Calculated lattice parameter a and Fermi velocity of crystals with the fluorite structure that contain oxygen

Here we collect the lattice parameter a and Fermi velocity of 9 crystals with the fluorite structure that contain oxygen. The values come from calculations with PBEsol, run in VASP. Unlike the other columns, the mean atomic mass is not computed. It is fixed by the formula.

| crystal | mean atomic mass (u) | a (Å) | mean Fermi velocity (×10⁵ m/s) |
|---|---|---|---|
| PO2 | 21.0 | 4.713 | 5.2 |
| IrO2 | 74.7 | 4.904 | 4.7 |
| RhO2 | 45.0 | 4.846 | 4.6 |
| CO2 | 14.7 | 4.425 | 4.1 |
| BiO2 | 80.3 | 5.448 | 2.8 |
| TcO2 | 43.0 | 4.800 | 1.8 |
| VO2 | 27.6 | 4.697 | 1.5 |
| BaO2 | 56.4 | 6.065 | 1.3 |
| PrO2 | 57.6 | 5.357 | 0.5 |

In most cases, a larger lattice parameter a comes with a higher mean atomic mass. BaO2 and IrO2 go against this trend. BaO2 has the larger lattice parameter a of the two, 6.065 Å against 4.904 Å. Yet its mean atomic mass is lower: 56.4 u against 74.7 u. IrO2 and RhO2 have nearly the same lattice parameter a, 4.904 Å and 4.846 Å. Their mean atomic mass differs clearly: 74.7 u against 45.0 u. In this table, the lattice parameter a of BaO2 is the largest, at 6.065 Å. That of CO2 is the smallest, at 4.425 Å.